Calculated effective hole mass and effective electron mass for crystals that contain indium

The effective hole mass and effective electron mass below were calculated for 13 crystals that contain indium with rSCAN, using VASP 6.6.1. Relaxation of the structures was done earlier with PBEsol, not with the method used here. The mean atomic mass follows from the formula alone and was not calculated.

| crystal | structure | hole mass (mₑ) | mean atomic mass (u) | electron mass (mₑ) |
|---|---|---|---|---|
| AlIn2Sb2P | I-4m2 | 0.125 | 89 | 0.1 |
| Ga2InAs2P | Imm2 | 0.127 | 73 | 0.1 |
| AlGa3In2As5P | Cm | 0.169 | 73 | 0.1 |
| AlGa3In2As3P3 | Cm | 0.221 | 65 | 0.1 |
| AlGa2In3N6 | P31m | 0.358 | 50 | 0.1 |
| InBN2 | P3m1 | 0.428 | 38 | 0.2 |
| YSc2In2N5 | R3m | 0.432 | 48 | 0.4 |
| Al2GaIn3N6 | P31m | 0.434 | 46 | 0.2 |
| Y2In3N5 | I4/mmm | 0.649 | 59 | 0.2 |
| GaInN2 | P6_3mc | 0.748 | 53 | 0.1 |
| CrIn2O6 | P-31m | 0.825 | 42 | 1.3 |
| AlGaIn2O6 | P-6m2 | 1.924 | 42 | 0.3 |
| Ga3InO6 | Cm | 3.192 | 42 | 0.2 |

Crystals with a larger effective hole mass mostly have a lower mean atomic mass. Compare GaInN2 and InBN2: the effective hole mass of GaInN2 is larger (0.748 mₑ against 0.428 mₑ), but its mean atomic mass is higher (53 u against 38 u). Y2In3N5 and AlGa2In3N6 are another exception: Y2In3N5 has the larger effective hole mass (0.649 mₑ against 0.358 mₑ), but its mean atomic mass is higher (59 u against 50 u). Mean effective hole mass: 1.980 mₑ for the 3 crystals that contain oxygen, 0.369 mₑ for the others.